## Gap between filled and empty levels and distance to the site's neighbours across tellurium-doped crystals

This entry collects the gap between filled and empty levels and distance to the site's neighbours of 12 tellurium-doped crystals. All values come from GFN1-xTB calculations run in tblite 0.8.0.

| crystal | crystal structure | defect | gap between filled and empty levels (eV) | mean distance to neighbours (Å) |
|---|---|---|---|---|
| WMoSe4 | P-6m2 | Te-doped, cell of 24 atoms | 0.962 | 2.73 |
| WS2 | – | Te-doped, sheet, cell of 36 atoms | 2.152 | 2.72 |
| WSeS | P-6m2 | Te-doped, cell of 24 atoms | 1.220 | 2.71 |
| W3MoSe8 | Pmm2 | Te-doped, cell of 24 atoms | 1.019 | 2.71 |
| W2SeS3 | P3m1 | Te-doped, cell of 24 atoms | 1.349 | 2.71 |
| W2Mo2SeS7 | P3m1 | Te-doped, cell of 48 atoms | 1.094 | 2.71 |
| PtSe2 | – | Te-doped, sheet, cell of 36 atoms | 0.995 | 2.64 |
| CuI | wurtzite | Te-doped, cell of 36 atoms | 0.000 | 2.54 |
| CuCl | zinc blende | Te-doped, cell of 32 atoms | 0.000 | 2.50 |
| BP | wurtzite | Te-doped, cell of 36 atoms | 0.000 | 2.21 |
| B3AsP2 | Imm2 | Te-doped, cell of 30 atoms | 0.000 | 2.21 |
| B2AsN | P-4m2 | Te-doped, cell of 32 atoms | 0.000 | 2.17 |

- As a rule, though with exceptions, a crystal whose distance to the site's neighbours is larger also has a larger gap between filled and empty levels.
- Compare Te-doped WMoSe4 with Te-doped WSeS. The former has the larger distance to the site's neighbours, 2.73 Å against 2.71 Å, but its gap between filled and empty levels is smaller, 0.962 eV against 1.220 eV.
- A mean distance to the site's neighbours of 2.20 Å is found for the 3 crystals that contain boron, compared with 2.66 Å for all other entries.
- The crystals Te-doped WS2 and Te-doped W2Mo2SeS7 have nearly the same distance to the site's neighbours, 2.72 Å and 2.71 Å, but their gap between filled and empty levels differs clearly, at 2.152 eV and 1.094 eV.